**Calculated maximum atomic spin moment, density of states near the Fermi level and degree of spin polarisation near the Fermi level for a set of crystals of space group P-62m**

For each of 9 crystals of space group P-62m, we calculated the maximum atomic spin moment, density of states near the Fermi level and degree of spin polarisation near the Fermi level with PBE, using GPAW.

```
crystal     max. spin moment of an atom (μB)  DOS within 0.2 eV of the Fermi level (states/eV per atom)  degree of spin polarisation (%)
TiAgGe                                  0.37                                                      0.841                            16.94
MnPdAs                                  3.71                                                      0.440                            13.64
TiCrB                                   0.83                                                      0.781                            47.71
NbMnSi                                  0.74                                                      0.687                            38.50
Ti3V3Si2Ge                              0.54                                                      1.012                            46.74
CoPdGe                                  0.81                                                      0.979                            56.24
VRuSi                                   0.59                                                      1.105                            22.17
Mn2P                                    2.65                                                      0.876                            49.01
MnPtP                                   3.14                                                      0.664                             8.34
```

Where the maximum atomic spin moment is larger, the density of states near the Fermi level is usually lower. The rule does not hold for every pair. Although Mn2P has the larger maximum atomic spin moment (2.65 μB, compared with 0.74 μB for NbMnSi), its density of states near the Fermi level of 0.876 states/eV per atom is higher than the 0.687 states/eV per atom of NbMnSi.